**Calculated density of states near the Fermi level, defect formation energy and outward shift of the neighbours of point defects in crystals that contain hafnium**

Below are 10 point defects in crystals that contain hafnium. Their density of states near the Fermi level, defect formation energy and outward shift of the neighbours were calculated with r2SCAN. The program was VASP 6.6.1.

| crystal | crystal structure | defect | DOS within 0.4 eV of the Fermi level (states/eV per atom) | defect formation energy (eV) | mean outward shift of neighbours (Å) |
|---|---|---|---|---|---|
| Hf4CN3 | Cmmm | Hf vacancy (next to 1 C and 5 N), cell of 31 atoms | 0.20 | 2.6 | 0.11 |
| Ba3Sc2HfO9 | P-3m1 | Hf-on-Sc antisite, cell of 30 atoms | 0.70 | −3.4 | −0.03 |
| Zr2HfCN2 | P3m1 | Hf-on-Zr antisite (next to 3 C and 3 N), cell of 24 atoms | 0.29 | −0.1 | −0.03 |
| HfAu2 | I4/mmm | Hf vacancy, cell of 26 atoms | 0.29 | 1.3 | −0.02 |
| ZrHf2TiSi8 | C222 | Si vacancy (next to 2 Hf, 9 Si, 1 Ti and 2 Zr), cell of 23 atoms | 0.41 | 2.1 | −0.01 |
| Hf2TiC3 | P-3m1 | Ti-on-Hf antisite, cell of 24 atoms | 0.13 | 0.5 | −0.04 |
| HfV2 | cubic Laves | Hf vacancy, cell of 23 atoms | 1.38 | 3.1 | 0.11 |
| ZrHfN2 | R-3m | Hf-on-Zr antisite, cell of 28 atoms | 0.31 | 0.1 | −0.05 |
| ZrHfCN | P3m1 | C-on-N antisite, cell of 36 atoms | 0.29 | 2.2 | 0.00 |
| ZrHf2CN2 | P-3m1 | C vacancy, cell of 23 atoms | 0.28 | 2.4 | 0.05 |

No crystal in the table has a defect formation energy above that of the Hf vacancy in HfV2, which is 3.1 eV. No crystal has one below that of the Hf-on-Sc antisite in Ba3Sc2HfO9, which is −3.4 eV. The defect formation energy and the outward shift of the neighbours tend to rise together. There may be exceptions. The tendency does not hold for the Hf-on-Zr antisite in ZrHfN2 and the Hf-on-Sc antisite in Ba3Sc2HfO9. The defect formation energy of the Hf-on-Zr antisite in ZrHfN2 is 0.1 eV, that of the Hf-on-Sc antisite in Ba3Sc2HfO9 is −3.4 eV. The outward shift of the neighbours of the Hf-on-Zr antisite in ZrHfN2 is −0.05 Å, that of the Hf-on-Sc antisite in Ba3Sc2HfO9 is −0.03 Å, so it is smaller for the Hf-on-Zr antisite in ZrHfN2.

All defects here carry no charge. The atoms that are added or removed are exchanged with the pure elements.